## Worked example: minimum direct gap and electron affinity of sheets that contain aluminium

The minimum direct gap and electron affinity of 9 sheets that contain aluminium appear in the table that follows. They come from calculations with HSE06@PBE, carried out in GPAW. Before these calculations were made, each structure was relaxed using PBE.

\begin{tabular}{lrr}
\hline
crystal & minimum direct gap (eV) & electron affinity (eV) \\
\hline
AlInCdTe4 & 1.0 & 4.0 \\
AlP & 3.5 & 2.7 \\
AlN & 4.9 & 2.2 \\
AlInCdSe4 & 1.2 & 4.3 \\
Al6Se5S & 2.8 & 3.6 \\
AlAs & 3.1 & 3.6 \\
AlSb & 2.3 & 4.1 \\
Al2NCl & 3.5 & 2.5 \\
Al3Se2S & 2.8 & 3.7 \\
\hline
\end{tabular}

The electron affinity is largest for AlInCdSe4 (4.3 eV) and smallest for AlN (2.2 eV). The electron affinity and the minimum direct gap broadly move in opposite directions: the crystals with a larger electron affinity are, for the most part, those with a smaller minimum direct gap.

Compare AlInCdSe4 with AlInCdTe4: AlInCdSe4 has the larger electron affinity, 4.3 eV as against 4.0 eV, and yet its minimum direct gap (1.2 eV) is larger than that of AlInCdTe4 (1.0 eV). Of the crystals listed, 3 contain selenium. Their mean electron affinity is 3.9 eV, against 3.2 eV for the others.